Density of states near the Fermi level and lattice parameter c of crystals of space group R-3m that contain carbon

This data set holds 9 crystals of space group R-3m that contain carbon with their density of states near the Fermi level and lattice parameter c, all calculated with optB86b-vdW using VASP.

```json
[
  {"crystal": "ZrVC2", "DOS within 0.2 eV of the Fermi level (states/eV per atom)": 0.456, "c (Å)": 15.2961},
  {"crystal": "ZrTiC2", "DOS within 0.2 eV of the Fermi level (states/eV per atom)": 0.155, "c (Å)": 15.5867},
  {"crystal": "ZrTaC2", "DOS within 0.2 eV of the Fermi level (states/eV per atom)": 0.290, "c (Å)": 15.8909},
  {"crystal": "ZrNbC2", "DOS within 0.2 eV of the Fermi level (states/eV per atom)": 0.332, "c (Å)": 15.9358},
  {"crystal": "ZrHfC2", "DOS within 0.2 eV of the Fermi level (states/eV per atom)": 0.147, "c (Å)": 16.1522},
  {"crystal": "V2GaC", "DOS within 0.2 eV of the Fermi level (states/eV per atom)": 0.628, "c (Å)": 19.2950},
  {"crystal": "Ti2GaC", "DOS within 0.2 eV of the Fermi level (states/eV per atom)": 0.357, "c (Å)": 19.9675},
  {"crystal": "Nb2GaC", "DOS within 0.2 eV of the Fermi level (states/eV per atom)": 0.450, "c (Å)": 20.3659},
  {"crystal": "Hf2GaC", "DOS within 0.2 eV of the Fermi level (states/eV per atom)": 0.276, "c (Å)": 20.7976}
]
```

V2GaC came out with the highest density of states near the Fermi level (0.628 states/eV per atom), while ZrHfC2 had the lowest (0.147 states/eV per atom). The table showed no evident trend linking the density of states near the Fermi level to the lattice parameter c. Averaged over the 5 crystals that contain zirconium, the density of states near the Fermi level was 0.276 states/eV per atom. For the remaining crystals the mean was 0.428 states/eV per atom.